Logged here are 10 crystals that contain silicon with their minimum optical phonon frequency and elastic constant C12, computed at the MACE-MPA-0 level using MACE.

<table>
<tr><th>crystal</th><th>min. optical phonon at Γ (cm⁻¹)</th><th>C12 (GPa)</th></tr>
<tr><td>VCo3Si3Ge (R3)</td><td>140.22</td><td>136.5</td></tr>
<tr><td>Mg4SiGeO8 (P3m1)</td><td>131.52</td><td>73.5</td></tr>
<tr><td>ZnCuSi2O6 (R3)</td><td>113.27</td><td>170.4</td></tr>
<tr><td>SmZnSi (P4/nmm)</td><td>86.84</td><td>45.9</td></tr>
<tr><td>SiGe2Pb (R3m)</td><td>51.90</td><td>31.6</td></tr>
<tr><td>Ta3Ru3SiGe2 (P-6)</td><td>37.59</td><td>196.8</td></tr>
<tr><td>Ba2ZrSi2O8 (P4bm)</td><td>28.09</td><td>74.1</td></tr>
<tr><td>ZnSiN2 (R-3m)</td><td>-94.14</td><td>116.6</td></tr>
<tr><td>ZrVSiC (P4/mmm)</td><td>-164.06</td><td>159.8</td></tr>
<tr><td>TiSiO4 (R-3m)</td><td>-190.56</td><td>81.5</td></tr>
</table>

- Minimum optical phonon frequency runs from -190.56 cm⁻¹ for TiSiO4 up to 140.22 cm⁻¹ for VCo3Si3Ge.
- Sorting by elastic constant C12 does not bring the minimum optical phonon frequency into any recognisable order here.
- The 4 crystals that contain germanium have a mean minimum optical phonon frequency of 90.31 cm⁻¹, against -36.76 cm⁻¹ for the others.

Where the table gives a phonon frequency below zero, read it as imaginary: the structure is not stable in this form.